We start with a table of 9 crystals of space group Cm. Its columns show the minimum direct gap and effective electron mass, each calculated with GPAW at the LDA level.

| crystal | minimum direct gap (eV) | electron mass (mₑ) |
|---|---|---|
| GaAlSb2 | 0.3 | 0.1 |
| In2IBr | 0.6 | 0.2 |
| Ga2AsP | 1.1 | 0.1 |
| WMoTe2S2 | 1.2 | 0.5 |
| Cs2Cd2Sb2SeS5 | 1.3 | 0.3 |
| TiZnTeO6 | 2.0 | 0.5 |
| HfTi2Pb3O9 | 2.3 | 0.8 |
| ZrHfIn4Si2O14 | 2.9 | 0.4 |
| LaYO3 | 3.6 | 1.1 |

There is a tendency here: the larger the minimum direct gap, the larger the effective electron mass. It does not hold for every pair. Not every pair follows this. The effective electron mass of ZrHfIn4Si2O14 (0.4 mₑ) is smaller than that of WMoTe2S2 (0.5 mₑ), even though ZrHfIn4Si2O14 has a larger minimum direct gap, 2.9 eV against 1.2 eV.

Of the crystals in the table, LaYO3 has the largest minimum direct gap, at 3.6 eV, and GaAlSb2 has the smallest, at 0.3 eV. The 4 crystals that contain oxygen have a mean minimum direct gap of 2.7 eV, while the rest have a mean of 0.9 eV.

A calculation like this says nothing about whether all of these crystals can be made. Some exist only on paper.